Crystals of space group Fmm2 that contain nickel compared by formation energy and volume per atom

This table summarises the formation energy and volume per atom of 9 crystals of space group Fmm2 that contain nickel. The values are not measured but were calculated with PBE in VASP. The mean atomic mass given in the table is not a result of the calculations but follows directly from the formula.

```
crystal        formation energy (eV/atom)  volume per atom (Å³)  mean atomic mass (u)
Ni2OsSn7                            -0.03                 21.00                 113.9
FeNi2Sn7                            -0.02                 20.56                 100.4
LaFeNi8Ge4                          -0.38                 13.48                  68.2
NdGa3Ni10                           -0.33                 13.13                  67.2
Al8CoNiCu4Pt2                       -0.50                 13.38                  61.1
TiTaAl9Ni                           -0.26                 15.59                  44.2
Co3NiB2                             -0.23                  8.67                  42.9
FeCoNi2B2                           -0.25                  8.85                  42.3
MnCoNi2B2                           -0.27                  8.91                  42.1
```

Comparing the formation energy with the volume per atom across the table reveals no consistent pattern. Calculations of this kind do not establish whether all of these crystals can be made, and some of them exist only on paper.